**Point defects in crystals that contain germanium: gap between filled and empty levels and defect formation energy**

For 18 point defects in crystals that contain germanium, gap between filled and empty levels and defect formation energy were calculated with r2SCAN using GPAW 26.7.0 and are tabulated below.

```
crystal,crystal structure,defect,gap between filled and empty levels (eV),defect formation energy (eV)
Si5GeN8,Pm,"Si interstitial, cell of 29 atoms",1.32,6.6
BaAlGeF,P4/nmm,"F vacancy, cell of 31 atoms",0.00,5.8
ZnGeN2,R3m,"Ge vacancy, cell of 27 atoms",0.00,4.6
Si2GeSn,P-4m2,"Ge vacancy, cell of 31 atoms",0.00,3.7
Ge5SnN8,Pm,"Sn interstitial, cell of 29 atoms",1.19,3.6
Ru4Si3Ge,R3,"Si vacancy, cell of 31 atoms",0.00,2.9
SiGe7Sn4,P3m1,"Sn vacancy (site 3 of 4), cell of 35 atoms",0.00,2.6
GeTe,R3m,"Te vacancy, cell of 31 atoms",0.41,2.4
SiGeSnN4,Pm,"Ge-on-Si antisite (site 1 of 2), cell of 28 atoms",2.20,2.4
Si6GeC5,P31m,"Si-on-C antisite (site 2 of 2), cell of 36 atoms",1.58,2.3
Si5GeSn2,P-42m,"Si vacancy (next to 1 Ge, 1 Si and 2 Sn), cell of 31 atoms",0.00,2.3
SiGe4Sn3,Cm,"Sn vacancy (site 3 of 3), cell of 31 atoms",0.00,1.8
SiGeSn2,P-4m2,"Si vacancy, cell of 31 atoms",0.00,1.5
Si15Ge,Amm2,"He interstitial, cell of 33 atoms",0.79,1.1
Ge2SnTe2Se,Cm,"Ge-on-Sn antisite, cell of 24 atoms",0.61,0.4
Si4Ge5Sn,Imm2,"Sn-on-Ge antisite (site 5 of 5), cell of 30 atoms",0.45,0.3
Si5Ge,Cm,"Ge-on-Si antisite (site 5 of 10), cell of 36 atoms",0.60,0.2
Si4Ge3,Cm,"Si-on-Ge antisite (site 1 of 6), cell of 28 atoms",0.75,0.0
```

No clear link between gap between filled and empty levels and defect formation energy appears in these data. The highest defect formation energy belongs to the Si interstitial in Si5GeN8, at 6.6 eV. The lowest defect formation energy belongs to the Si-on-Ge antisite in Si4Ge3, at 0.0 eV.